### Fermi velocity and density of states near the Fermi level across crystals that contain ruthenium

What follows is a table of 7 crystals that contain ruthenium. The Fermi velocity and density of states near the Fermi level in it were calculated at the PBEsol level with GPAW. The crystal structures were relaxed beforehand with r2SCAN, not with the method used for these values. Unlike the other columns, the mean atomic mass is simply worked out from the formula.

```
crystal,structure,mean Fermi velocity (×10⁵ m/s),DOS within 0.2 eV of the Fermi level (states/eV per atom),mean atomic mass (u)
AlCuRuW,Pmmm,5.1,0.479,93.9
TiRu2W,P4/mmm,4.4,0.737,108.5
RuW3,P2/m,4.5,0.868,163.1
PdRu,CsCl type,4.7,1.107,103.7
PdRu,R-3m,3.8,1.413,103.7
PdRu,P4/mmm,3.7,1.563,103.7
CuRu2Sn,Heusler,2.9,1.590,96.1
```

As a rough rule, crystals with a higher Fermi velocity here tend to have a lower density of states near the Fermi level, though not in every case. For PdRu (CsCl type) and TiRu2W, the Fermi velocity is 4.7 ×10⁵ m/s and 4.4 ×10⁵ m/s, and the density of states near the Fermi level is 1.107 states/eV per atom and 0.737 states/eV per atom. Here the crystal with the higher Fermi velocity has the higher density of states near the Fermi level, against the tendency.

Of all the entries, AlCuRuW has the lowest density of states near the Fermi level (0.479 states/eV per atom), while CuRu2Sn has the highest (1.590 states/eV per atom). If you take the 3 entries that contain tungsten, their density of states near the Fermi level averages 0.695 states/eV per atom. For the others the average is 1.418 states/eV per atom.